## Summary of band gap and mean nearest-neighbour distance for crystals of space group Imma that contain silicon

This table holds calculated band gap and mean nearest-neighbour distance for 9 crystals of space group Imma that contain silicon, obtained with PBEsol in the unnamed plane-wave code. The mean atomic mass followed directly from the chemical formula.

```
crystal,mean atomic mass (u),band gap (eV),mean nearest-neighbour distance (Å)
WMoSi4,65.36,0.00,2.589
Ti2CdSi,59.06,0.00,2.692
Si2Sn,58.29,0.00,2.452
Ca3SiSe,45.46,0.42,2.824
Si2Ge,42.93,0.37,2.372
Ca3SiS,36.08,0.60,2.742
Ca3SiO,32.86,0.00,2.486
Ge2SiN4,32.77,2.33,1.896
Si2GeN4,26.40,1.84,1.826
```

Along Ca3SiO 0.00 eV, Ca3SiS 0.60 eV, Ca3SiSe 0.42 eV, with one element stepping down its group, the band gap went up at some steps and down at others. On the whole, the mean atomic mass fell as the band gap rose, though not in every case. A counterexample was Ca3SiSe compared with Ca3SiO. Its band gap of 0.42 eV exceeded the 0.00 eV of Ca3SiO, but its mean atomic mass of 45.46 u was higher than the 32.86 u of Ca3SiO. Across the table, the 3 crystals that contain germanium had a mean band gap of 1.51 eV, and the others one of 0.17 eV.